We calculated the densities of states near the Fermi level for 10 crystals of space group P3m1 with r2SCAN in VASP, and the results are listed below. The crystal structures themselves come from an earlier relaxation with PBE+D3(BJ), a separate method. Unlike the other columns, the mean atomic mass is not calculated from the crystal structure but from the formula alone.

| crystal | DOS within 0.2 eV of the Fermi level (states/eV per atom) | mean atomic mass (u) |
|---|---|---|
| VAsCl | 0.48 | 53.77 |
| NbReSe3S | 0.52 | 91.35 |
| ZrPtSe3S | 0.10 | 92.55 |
| PtSnSe3S | 0.08 | 97.13 |
| TaWSe2S2 | 0.41 | 97.81 |
| NbAsI | 0.73 | 98.24 |
| ZrTeSe | 0.19 | 99.27 |
| Hf2TeSeS2 | 0.36 | 104.61 |
| HfTaSe3S | 0.38 | 104.74 |
| PtTeSe | 0.29 | 133.88 |

If you compare the mean atomic mass with the density of states near the Fermi level, no clear pattern shows up in this table. We can split the table into two groups: 3 crystals that contain platinum, with a mean density of states near the Fermi level of 0.16 states/eV per atom, and the rest, with a mean of 0.44 states/eV per atom.